## Computed shear modulus, static permittivity and bulk modulus of selected crystals that contain yttrium

Here we collect calculated shear modulus, static permittivity and bulk modulus for 10 crystals that contain yttrium. The calculations used PBE and were run in the unnamed code.

| crystal | shear modulus (GPa) | static relative permittivity | bulk modulus (GPa) |
|---|---|---|---|
| Y3ZnTlP4 (P-43m) | 9.41 | 12.22 | 39.81 |
| LuYSe2F2 (R-3m) | 30.80 | 16.77 | 68.20 |
| YSc2F9 (P-3m1) | 35.83 | 7.76 | 82.70 |
| Y2Al3In3N8 (Cmm2) | 45.67 | 12.31 | 136.20 |
| YGaInN3 (Cc) | 47.66 | 13.30 | 129.62 |
| Y2Al2GaInN6 (P1) | 58.61 | 13.04 | 145.77 |
| YAlGaN3 (Cc) | 66.30 | 13.54 | 154.68 |
| YAlInN3 (P-3m1) | 82.28 | 59.69 | 176.44 |
| Y2ScInN4 (R-3m) | 98.72 | 58.71 | 166.55 |
| Y2Sc3InN6 (C2/m) | 114.86 | 62.32 | 174.29 |

The bulk modulus and the shear modulus tend to go together in this table: a higher bulk modulus usually comes with a higher shear modulus. Compare Y2Al3In3N8 with YGaInN3. Although Y2Al3In3N8 has the higher bulk modulus (136.20 GPa versus 129.62 GPa), its shear modulus of 45.67 GPa is lower than the 47.66 GPa of YGaInN3. The 7 crystals that contain nitrogen have a mean bulk modulus of 154.79 GPa, compared with 63.57 GPa for the others. YAlInN3 has the highest bulk modulus in the table (176.44 GPa), and Y3ZnTlP4 the lowest (39.81 GPa).